The maximum zone-centre phonon frequency without LO shift and density of 12 crystals that contain nickel were calculated with MACE-MPA-0, using MACE, and are collected in the table.

| crystal | structure | max. phonon at Γ, no LO shift (cm⁻¹) | density (g/cm³) |
|---|---|---|---|
| Ni4PtGe | P-6m2 | 262.0 | 11.2 |
| FeNi6Pt | Pmm2 | 262.9 | 10.7 |
| NiPd | P4/mmm | 223.6 | 10.3 |
| Co2NiRu | P4/mmm | 210.9 | 9.8 |
| InNiCu2 | F-43m | 195.3 | 9.0 |
| Ni6Sn2C | P-62m | 423.5 | 8.9 |
| Fe3CoNi8 | Pmmm | 264.9 | 8.6 |
| MnNi2Si | Heusler | 274.4 | 7.2 |
| Ni2SiAs | Pmn2_1 | 342.4 | 7.0 |
| SrNiAgAs2 | I-4m2 | 184.2 | 6.6 |
| MgNi | CsCl type | 252.2 | 4.9 |
| TiNiSi4 | P2/c | 403.1 | 4.6 |

The maximum zone-centre phonon frequency without LO shift of Ni6Sn2C, 423.5 cm⁻¹, is the highest maximum zone-centre phonon frequency without LO shift in the set. At the other end lies SrNiAgAs2, with 184.2 cm⁻¹. Within the present data, the density gives no clear indication of the maximum zone-centre phonon frequency without LO shift. A mean maximum zone-centre phonon frequency without LO shift of 340.0 cm⁻¹ is found for the 3 crystals that contain silicon, against 253.3 cm⁻¹ for the rest.